The table lists the Grüneisen parameter and elastic constant C13 of 9 crystals of two elements, all calculated with PBEsol in VASP 6.6.1.

```
crystal           Grüneisen parameter at 300 K  C13 (GPa)
GaP (wurtzite)                           0.672         35
Ge3Sn (P-4m2)                            0.731         41
SiGe3 (P-4m2)                            0.683         48
SiS2 (I-42d)                             0.494         27
InPd (CsCl type)                         2.952        127
Hg2Pd (P4/mmm)                           1.573         79
NbMo (CsCl type)                         1.597        147
YCu (CsCl type)                          1.464         50
BaZn (R-3m)                              1.114         11
```

The highest elastic constant C13 in the table, 147 GPa, was found for NbMo. The lowest, 11 GPa, was found for BaZn. Where the Grüneisen parameter was larger, the elastic constant C13 was usually higher too. The tendency did not hold for BaZn and GaP. BaZn had a Grüneisen parameter of 1.114 and an elastic constant C13 of 11 GPa, while GaP had 0.672 and 35 GPa, so the larger Grüneisen parameter came with the lower elastic constant C13. Although Hg2Pd and NbMo were almost equal in Grüneisen parameter (1.573 and 1.597), their elastic constant C13 was not: 79 GPa for Hg2Pd and 147 GPa for NbMo.